Results for films that contain phosphorus: band gap, surface energy and electron affinity

All values below come from PBEsol calculations in VASP 6.6.1 and give the band gap, surface energy and electron affinity of 10 films that contain phosphorus.

```
crystal            crystal structure   film  band gap (eV)  surface energy (J/m²)  electron affinity (eV)
AlBPN(11-20)                    P3m1  6.3 Å          1.813                  1.433                   3.488
Al2GaP3(100)                    Imm2  5.8 Å          0.374                  1.017                   5.206
Al4GaAs2P3(11-20)                R3m  7.9 Å          1.101                  0.863                   4.381
AlIn4As3P2(100)                   C2  9.4 Å          0.918                  0.825                   3.537
InB2P3(100)                     Imm2  3.4 Å          1.479                  0.780                   4.008
Al5As2P3(100)                   Imm2  3.9 Å          2.070                  0.748                   3.808
AlGaIn2As3P(010)                  Cm  6.2 Å          0.355                  0.707                   4.788
NaZnP(100)                    P4/nmm  6.0 Å          0.464                  0.652                   3.396
AlInP2(11-20)                   P3m1  4.0 Å          2.024                  0.628                   3.760
In2SbP(11-20)                    R3m  4.4 Å          1.455                  0.396                   3.639
```

Knowing the surface energy of a crystal here says little about its electron affinity. Of all entries, In2SbP(11-20) shows the lowest surface energy, 0.396 J/m², and AlBPN(11-20) the highest surface energy, 1.433 J/m². The mean surface energy is 0.889 J/m² for the 7 crystals that contain aluminium and 0.609 J/m² for all others.